# Defect formation energy, maximum shift of a host atom, outward shift of the neighbours and density of states near the Fermi level across a set of point defects in crystals that contain germanium

For 7 point defects in crystals that contain germanium, we calculated the defect formation energy, maximum shift of a host atom, outward shift of the neighbours and density of states near the Fermi level with r2SCAN in the unnamed plane-wave code, and the results are listed in the table.

| crystal | crystal structure | defect | defect formation energy (eV) | max. shift of a host atom (Å) | mean outward shift of neighbours (Å) | DOS within 0.4 eV of the Fermi level (states/eV per atom) |
|---|---|---|---|---|---|---|
| ThRu2Ge2 | I4/mmm | Th vacancy, cell of 24 atoms | 4.96 | 0.07 | 0.007 | 0.49 |
| LaIr3Ge2 | P6/mmm | La vacancy, cell of 35 atoms | 4.63 | 0.31 | -0.023 | 0.38 |
| Ti10Si3Ge3 | P-62m | Ge vacancy, cell of 31 atoms | 4.08 | 0.09 | -0.026 | 0.77 |
| Th2SiGe | Pmc2_1 | Th vacancy (next to 4 Ge and 3 Si), cell of 31 atoms | 3.47 | 0.24 | 0.036 | 0.62 |
| SrAlGe | P-6m2 | Sr vacancy, cell of 23 atoms | 2.61 | 0.51 | -0.155 | 0.28 |
| Si4Ge3Sn4C5 | Pm | Si vacancy (site 2 of 4), cell of 31 atoms | 1.01 | 2.13 | 0.084 | 0.15 |
| GeC | Imm2 | Ge vacancy (site 2 of 3), cell of 29 atoms | 0.67 | 0.26 | 0.258 | 0.26 |

Here maximum shift of a host atom and density of states near the Fermi level tend to go in opposite directions: where the maximum shift of a host atom is larger, the density of states near the Fermi level is mostly lower. The tendency does not hold everywhere. Take the La vacancy in LaIr3Ge2 and the Ge vacancy in GeC: the La vacancy in LaIr3Ge2 has the larger maximum shift of a host atom, 0.31 Å against 0.26 Å, but its density of states near the Fermi level of 0.38 states/eV per atom is higher than the 0.26 states/eV per atom of the Ge vacancy in GeC.